**Crystals that contain thallium: calculated Fermi velocity and density of states near the Fermi level**

The Fermi velocity and density of states near the Fermi level shown here for 14 crystals that contain thallium were not measured but calculated, with PBE as implemented in FLEUR. The atomic positions and cell shapes were taken from an earlier relaxation with PBEsol.

```
crystal,mean Fermi velocity (×10⁵ m/s),DOS within 0.2 eV of the Fermi level (states/eV per atom)
TlH (rock salt),11.298,0.241
Cr2Tl (I4/mmm),3.024,0.908
InTlPt (half-Heusler),9.087,0.451
YTl (CsCl type),3.608,0.683
SrTl (CsCl type),7.796,0.565
MgTl (CsCl type),13.091,0.383
Li2MgTl (Heusler),10.218,0.306
LiTlCuAu (F-43m),11.777,0.271
CaTl (CsCl type),9.065,0.490
InTl (R-3m),12.140,0.456
Tl2BiSb (P4/mmm),6.464,0.492
TlPd3 (I4/mmm),6.730,0.390
InTlBi2 (P4/mmm),8.948,0.511
InTlP2 (P4/mmm),8.302,0.373
```

The density of states near the Fermi level and the Fermi velocity tended to move in opposite directions: where the density of states near the Fermi level was higher, the Fermi velocity was usually lower. This did not hold for InTl and InTlP2. The density of states near the Fermi level of InTl, 0.456 states/eV per atom, exceeded that of InTlP2, 0.373 states/eV per atom, but the Fermi velocity of InTl was higher, at 12.140 ×10⁵ m/s against 8.302 ×10⁵ m/s. Of the crystals in the table, Cr2Tl had the highest density of states near the Fermi level, at 0.908 states/eV per atom, and TlH the lowest, at 0.241 states/eV per atom. In the series MgTl 0.383 states/eV per atom, CaTl 0.490 states/eV per atom, SrTl 0.565 states/eV per atom, where a single element was replaced by the next one down its group, the density of states near the Fermi level rose at each step. Although the density of states near the Fermi level of MgTl, 0.383 states/eV per atom, was close to that of TlPd3, 0.390 states/eV per atom, their Fermi velocity differed markedly, at 13.091 ×10⁵ m/s and 6.730 ×10⁵ m/s.